The table lists the formation energy, density and net spin moment per atom of 7 crystals that contain tungsten, calculated with PBEsol in VASP 6.6.1.

\begin{tabular}{lrrr}
\hline
crystal & formation energy (eV/atom) & density (g/cm³) & net moment per atom (μB) \\
\hline
Co2W (P-3m1) & 0.30 & 13.469 & 0.75 \\
Co2WSi (Heusler) & -0.11 & 11.593 & 0.20 \\
TiCo8W3 (P3m1) & -0.11 & 12.772 & 0.04 \\
Al2FeCo4W (R-3m) & -0.26 & 9.306 & 0.93 \\
CrWN2 (P-62m) & -0.57 & 11.962 & 0.35 \\
Ni4WMo3O16 (C2) & -1.65 & 6.476 & 0.33 \\
VW3O8 (Cmmm) & -2.13 & 9.422 & 0.06 \\
\hline
\end{tabular}

Crystals with a higher density mostly have a higher formation energy as well. CrWN2 breaks the pattern relative to Co2WSi. Its density is higher (11.962 g/cm³ against 11.593 g/cm³), and still its formation energy is lower (-0.57 eV/atom against -0.11 eV/atom).

Compare Al2FeCo4W and VW3O8: similar densities (9.306 g/cm³, 9.422 g/cm³), clearly different formation energies (-0.26 eV/atom, -2.13 eV/atom). The 4 crystals that contain cobalt have a mean density of 11.785 g/cm³, the others one of 9.287 g/cm³.